**Worked example: distance to the site's neighbours, change in volume per atom and substitution energy for point defects in crystals that contain nickel**

The distance to the site's neighbours, change in volume per atom and substitution energy of 6 point defects in crystals that contain nickel are given below. These values come from calculations with r2SCAN in the unnamed plane-wave code.

```
crystal  crystal structure                      defect  mean distance to neighbours (Å)  change in volume (%)  substitution energy (eV)
In3Ni2               P-3m1  Pt-doped, cell of 30 atoms                            2.819                  1.35                     −0.83
Ni                     fcc  Be-doped, cell of 27 atoms                            2.423                 −1.01                     −0.56
Ni3Si           Cu3Au type  Pt-doped, cell of 32 atoms                            2.526                  1.89                      0.14
ZnBe6Ni               R-3m  Fe-doped, cell of 32 atoms                            2.454                  1.63                      0.39
NiSi2             fluorite   W-doped, cell of 48 atoms                            2.445                  1.76                      1.95
AlNi             CsCl type  Mg-doped, cell of 32 atoms                            2.616                  2.50                      2.12
```

For Mg-doped AlNi the substitution energy is 2.12 eV, the highest value in the table. For Pt-doped In3Ni2 it is −0.83 eV, the lowest value. The change in volume per atom and the substitution energy go roughly hand in hand here. A larger change in volume per atom generally comes with a higher substitution energy. An exception to the trend: Pt-doped In3Ni2 has a larger change in volume per atom than Be-doped Ni (1.35 % against −1.01 %), but a lower substitution energy (−0.83 eV against −0.56 eV). Every defect in this exercise is neutral. The defect energies are taken relative to the pure elements.